Crystals of four elements: band gap and formation energy

The band gap and formation energy of 17 crystals of four elements are shown below. They were computed with VASP at the r2SCAN level. The column for mean atomic mass is taken from the formula of each crystal. It is not a calculated result.

```
crystal             band gap (eV)  mean atomic mass (u)  formation energy (eV/atom)
ZrMoSi2Ge2 (Amm2)             0.0                 64.77                      -0.220
Fe3Co2Ni6Pt (Pm)              0.0                 69.39                      -0.092
La2ScGaO6 (Fm-3m)             3.6                 48.85                      -3.347
Sc3Ga2InN6 (Cm)               1.7                 39.43                      -1.117
ZrPd12Si3Ge2 (P-6)            0.0                 88.77                      -0.626
Cd5Hg2Te6Se (Imm2)            0.5                129.13                      -0.477
Sr2NiSeO6 (I4/m)              1.1                 40.89                      -1.933
GaCu2Ag4Sn (Amm2)             0.0                 93.38                       0.074
Hf2Cr3CN4 (R-3m)              0.0                 58.10                      -1.070
Sr2CaV2O7 (Amm2)              0.0                 35.77                      -3.056
CdHgSeS (Pmm2)                0.3                106.01                      -0.486
Ti3Ge3SnC (Cm)                0.0                 61.53                      -0.103
Ga2AgAsSe2 (I-4m2)            0.3                 80.03                      -0.489
AlIn3AsN3 (Pm)                0.0                 61.05                      -0.338
Sr2HfRuO6 (I4/m)              0.0                 55.08                      -2.914
Ga5SbAs2P2 (Imm2)             0.8                 68.22                      -0.396
LaScAl2O6 (P-3m1)             4.0                 33.38                      -3.417
```

The table shows a tendency. The higher the mean atomic mass, the higher the formation energy, in most cases. ZrPd12Si3Ge2 goes against this tendency when set beside Ti3Ge3SnC. Its mean atomic mass is higher (88.77 u against 61.53 u). Its formation energy is lower (-0.626 eV/atom against -0.103 eV/atom).

The mean atomic mass of Cd5Hg2Te6Se, 129.13 u, is higher than the 69.39 u of Fe3Co2Ni6Pt. Even so, the formation energy of Cd5Hg2Te6Se is lower, at -0.477 eV/atom compared with -0.092 eV/atom for Fe3Co2Ni6Pt. This is also an exception. The lowest formation energy is found for LaScAl2O6, with -3.417 eV/atom. The highest is found for GaCu2Ag4Sn, with 0.074 eV/atom. The 5 crystals that contain oxygen have a mean formation energy of -2.933 eV/atom. The others have a mean of -0.445 eV/atom.